### Table of calculated density of states near the Fermi level, mean nearest-neighbour distance and formation energy for crystals that contain chromium

The table lists the calculated density of states near the Fermi level, mean nearest-neighbour distance and formation energy of 9 crystals that contain chromium. All values were obtained with LDA in SIESTA 5.4.2.

| crystal | DOS within 0.2 eV of the Fermi level (states/eV per atom) | mean nearest-neighbour distance (Å) | formation energy (eV/atom) |
|---|---|---|---|
| Cr2In (I4/mmm) | 0.89 | 2.49 | 0.283 |
| Cr3Ru3P2 (Pm) | 0.84 | 2.32 | -0.098 |
| Mn2CrSi (Heusler) | 0.82 | 2.38 | -0.414 |
| MnCr3Te4 (P2/m) | 0.75 | 2.73 | 0.167 |
| NbCrSe4 (Cmmm) | 0.55 | 2.46 | -0.475 |
| TaCr2W2 (I4/mmm) | 0.47 | 2.60 | 0.063 |
| CrMoO6 (P4/mmm) | 0.46 | 1.82 | -1.918 |
| TiCrAlC (P-3m1) | 0.46 | 2.16 | -0.505 |
| Sr2CrO4 (I4/mmm) | 0.35 | 2.05 | -3.035 |

Where the formation energy is higher, the mean nearest-neighbour distance is mostly larger too. One deviation from the trend is found when Cr3Ru3P2 is compared with NbCrSe4: with a higher formation energy (-0.098 eV/atom against -0.475 eV/atom), Cr3Ru3P2 nevertheless has a mean nearest-neighbour distance that is smaller (2.32 Å against 2.46 Å). With 0.283 eV/atom, Cr2In has the highest formation energy of all crystals in the table, whereas the formation energy of Sr2CrO4 is lowest, at -3.035 eV/atom.